The following table holds the minimum direct gap and electron affinity of 9 films that contain indium. Each value was obtained from an rSCAN calculation in VASP. The structures used here come from an earlier relaxation with PBEsol.

| crystal | crystal structure | film | minimum direct gap (eV) | electron affinity (eV) |
|---|---|---|---|---|
| Ga3InO6(100) | – | 12 Å, In at the surface | 2.70 | 4.36 |
| AlInP2(11-20) | P3m1 | 8.0 Å | 2.18 | 3.84 |
| Ga5In3Bi2N10(11-20) | – | 8 Å, Bi at the surface | 1.75 | 3.16 |
| In2CS(11-20) | P3m1 | 3.8 Å | 1.75 | 4.00 |
| AlInAs2(11-20) | R3m | 8.3 Å | 1.68 | 4.03 |
| In2S3(0001) | R-3c | 11.7 Å | 1.23 | 5.96 |
| InTlTe2(101) | I4/mcm | 10.8 Å | 1.14 | 4.10 |
| ScInN2(110) | P4/mmm | 9.1 Å | 1.01 | 3.53 |
| Ga3In2P5(11-20) | R3m | 5.9 Å | 0.91 | 4.88 |

Sorting the crystals by electron affinity leaves their minimum direct gaps without a recognizable pattern. At 2.70 eV, the minimum direct gap of Ga3InO6(100) is the largest in the table. At the other end stands Ga3In2P5(11-20), with 0.91 eV.